Density of states near the Fermi level and defect formation energy in point defects in crystals that contain copper

For 9 point defects in crystals that contain copper, the density of states near the Fermi level and defect formation energy given below were calculated with PBE using Quantum ESPRESSO.

```
crystal     crystal structure                                                defect  DOS within 0.4 eV of the Fermi level (states/eV per atom)  defect formation energy (eV)
Al3CuPt                  P3m1                   Al-on-Pt antisite, cell of 30 atoms                                                       0.27                         3.651
Al2Cu                    C2/m                      C interstitial, cell of 37 atoms                                                       0.34                         1.409
CuIrMo6                P4/mmm  Mo vacancy (next to 4 Ir and 8 Mo), cell of 31 atoms                                                       0.86                         2.363
InCu3O2                  R-3m                      O interstitial, cell of 25 atoms                                                       0.21                        -0.857
Al2NiCu                P4/mmm                   Al-on-Ni antisite, cell of 32 atoms                                                       0.24                         2.409
Cd5Cu2               P6_3/mmc           Cu vacancy (12-fold site), cell of 27 atoms                                                       0.28                         0.326
CuAgAu3Sn3                 Pm            Au vacancy (site 3 of 3), cell of 31 atoms                                                       0.44                         0.875
LiCu3                  I4/mmm            Cu vacancy (site 2 of 2), cell of 31 atoms                                                       0.32                         0.947
Zr4CuHg                P4/mmm                          Cu vacancy, cell of 23 atoms                                                       0.86                         1.053
```

The Al-on-Pt antisite in Al3CuPt has the highest defect formation energy in the table, at 3.651 eV, and the O interstitial in InCu3O2 the lowest, at -0.857 eV. Here defect formation energy gives no clear indication of density of states near the Fermi level. Averaged over the 3 crystals that contain aluminium, the defect formation energy is 2.490 eV, compared with 0.784 eV for the rest. The defects are neutral, and their energies refer to atoms exchanged with the pure elements.